# Young's modulus and formation energy for a set of crystals that contain oxygen

Using the unnamed code with PBEsol, the Young's modulus and formation energy were calculated for 12 crystals that contain oxygen, and the table below gives the values. The mean atomic mass in the table is not a result of the calculations but follows from the formula.

```
crystal       structure  Young's modulus (GPa)  mean atomic mass (u)  formation energy (eV/atom)
BaNaTa2O6        P4/mmm                  278.1                  61.8                      -2.858
Ba2NbFeO6        P4/mmm                  219.3                  51.9                      -2.594
Sr2NbAlO6        P4/mmm                  281.4                  39.1                      -3.048
Zn2AlGa2InO8       C2/m                  208.1                  38.6                      -1.961
BeTeO4              I-4                   40.7                  33.4                      -1.395
Fe3O4             Fd-3m                  137.0                  33.1                      -1.185
NbAlO4             Pnc2                  212.6                  30.6                      -2.858
Mg2ZrTi3O10          Cm                  180.1                  27.7                      -3.113
Ag2H6SeSO10          P1                   22.5                  24.6                      -0.927
LiCr3O8            Pnnm                  101.0                  24.2                      -1.909
TiSiO4               P2                   38.4                  23.3                      -2.926
MnFeC2O6            R-3                   78.0                  23.1                      -1.331
```

Sr2NbAlO6 has the highest Young's modulus in the table, 281.4 GPa, and Ag2H6SeSO10 the lowest Young's modulus, 22.5 GPa. On the whole, a higher Young's modulus goes with a higher mean atomic mass in this table. For Mg2ZrTi3O10 and BeTeO4 the tendency does not hold. With 180.1 GPa, the Young's modulus of Mg2ZrTi3O10 is higher than the 40.7 GPa of BeTeO4, yet its mean atomic mass, 27.7 u, is lower than 33.4 u. For BaNaTa2O6, the Young's modulus is 278.1 GPa and the mean atomic mass is 61.8 u. For Sr2NbAlO6, the Young's modulus is nearly the same at 281.4 GPa, while the mean atomic mass is clearly different at 39.1 u. Taken on their own, the 3 crystals that contain niobium give a mean Young's modulus of 237.8 GPa, against 120.4 GPa for the rest.